### Calculated band gap and formation energy for crystals that contain oxygen

The band gap and formation energy of 9 crystals that contain oxygen were computed at the r2SCAN level with GPAW. The table below collects the results.

```
crystal,structure,band gap (eV),formation energy (eV/atom)
TiNbW2O8,Pmmm,0.0,-2.467
ZrTi3O8,C222,2.7,-3.391
WSiO4,I4_1md,0.8,-2.236
BaSrHfSnO6,P4/n,4.9,-3.059
AlPO4,P2_1,6.3,-2.776
TaFePb2O6,P4/mmm,0.0,-1.993
SrNb2PbO6,P4/mmm,0.0,-2.643
Ca2TaBiO6,P2_1/c,0.2,-2.641
W2SiGeO8,C2/m,0.0,-2.091
```

- Band gap and formation energy tended to move in opposite directions: where the band gap was larger, the formation energy was mostly lower.
- WSiO4 was an exception when compared with SrNb2PbO6. Its band gap was larger, 0.8 eV against 0.0 eV, and yet its formation energy was higher, −2.236 eV/atom against −2.643 eV/atom.
- AlPO4 and ZrTi3O8 formed a further exception: AlPO4 had the larger band gap of the two (6.3 eV against 2.7 eV), yet its formation energy of −2.776 eV/atom was higher than the −3.391 eV/atom of ZrTi3O8.
- Averaged over the 3 crystals that contain tungsten, the band gap was 0.3 eV. For the remaining crystals the mean was 2.4 eV.